Calculated gap between filled and empty levels, maximum shift of a host atom, defect formation energy and outward shift of the neighbours for oxygen vacancies

Here are the gap between filled and empty levels, maximum shift of a host atom, defect formation energy and outward shift of the neighbours for 14 oxygen vacancies. All values were calculated with r2SCAN, using VASP.

| crystal | crystal structure | defect | gap between filled and empty levels (eV) | max. shift of a host atom (Å) | defect formation energy (eV) | mean outward shift of neighbours (Å) |
|---|---|---|---|---|---|---|
| SiGeO4 | C222_1 | O vacancy (site 1 of 2), cell of 23 atoms | 5.18 | 0.5 | 4.2 | -0.3 |
| Li3AsO4 | Pmn2_1 | O vacancy (site 3 of 3), cell of 31 atoms | 4.11 | 0.3 | 3.5 | -0.2 |
| SiO2 | C2 | O vacancy (site 7 of 8), cell of 23 atoms | 5.58 | 0.4 | 1.5 | -0.2 |
| Cd2WMoO8 | P2 | O vacancy (site 1 of 4), cell of 23 atoms | 1.13 | 0.8 | 4.3 | -0.2 |
| BiSbO4 | Cmmm | O vacancy (3-fold site), cell of 23 atoms | 1.49 | 0.2 | 2.0 | -0.2 |
| MgZnO2 | Pmc2_1 | O vacancy (site 1 of 2), cell of 31 atoms | 2.64 | 0.3 | 5.3 | -0.1 |
| MgSO4 | Cmcm | O vacancy (3-fold site), cell of 35 atoms | 5.63 | 0.2 | 3.8 | -0.1 |
| LaYP2O8 | I-4m2 | O vacancy (site 1 of 2), cell of 35 atoms | 4.17 | 0.1 | 5.3 | -0.1 |
| Al2O3 | R3m | O vacancy (site 2 of 3), cell of 34 atoms | 3.75 | 0.7 | 7.3 | -0.1 |
| Ga2CdO4 | spinel | O vacancy, cell of 27 atoms | 1.07 | 0.6 | 4.3 | -0.1 |
| Zr3SiO8 | Cmmm | O vacancy (next to 3 Zr), cell of 23 atoms | 0.58 | 0.3 | 6.7 | -0.1 |
| MgNiO2 | R-3m | O vacancy, cell of 27 atoms | 0.00 | 0.1 | 5.6 | 0.0 |
| HfTiO4 | P2_12_12 | O vacancy (next to 2 Hf and 1 Ti), cell of 23 atoms | 0.41 | 0.1 | 6.6 | 0.0 |
| MgTiO3 | C2/m | O vacancy (5-fold site), cell of 29 atoms | 0.73 | 0.1 | 6.6 | 0.1 |

- Of all the crystals here, the O vacancy in Al2O3 has the highest defect formation energy (7.3 eV), while the O vacancy in SiO2 has the lowest (1.5 eV).
- On the whole, the defect formation energy tends to be higher where the outward shift of the neighbours is larger.
- Compare the O vacancy in MgNiO2 and the O vacancy in Al2O3: the outward shift of the neighbours is larger for the O vacancy in MgNiO2 (0.0 Å, against -0.1 Å), but the defect formation energy is lower (5.6 eV, against 7.3 eV).
- Of the O vacancy in SiO2 and the O vacancy in SiGeO4, the O vacancy in SiO2 has the larger outward shift of the neighbours, -0.2 Å to -0.3 Å, and still its defect formation energy (1.5 eV) is lower than that of the O vacancy in SiGeO4 (4.2 eV). So this pair breaks the tendency too.

For these energies, the defects are taken as neutral, and any atoms added or removed are exchanged with the pure elements.